This entry covers 8 crystals with the zinc-blende structure. Their density and lattice parameter a were calculated with CHGNet 0.3.0+D3(BJ), using the chgnet package. Unlike the other columns, the mean atomic mass follows directly from the formula.

| crystal | density (g/cm³) | a (Å) | mean atomic mass (u) |
|---|---|---|---|
| InAs | 5.551 | 6.10 | 94.9 |
| ZnTe | 5.670 | 6.09 | 96.5 |
| ZnSe | 5.290 | 5.66 | 72.2 |
| AlAs | 3.756 | 5.65 | 51.0 |
| BeTe | 5.216 | 5.58 | 68.3 |
| GaP | 4.150 | 5.44 | 50.3 |
| BeSe | 4.391 | 5.11 | 44.0 |
| AlN | 3.260 | 4.37 | 20.5 |

The largest lattice parameter a here is 6.10 Å, for InAs. The smallest is 4.37 Å, for AlN. Crystals with a larger lattice parameter a mostly have a higher mean atomic mass as well. The tendency has exceptions. Compare InAs with ZnTe. The lattice parameter a of InAs is larger, at 6.10 Å versus 6.09 Å. Its mean atomic mass, at 94.9 u versus 96.5 u, is lower all the same.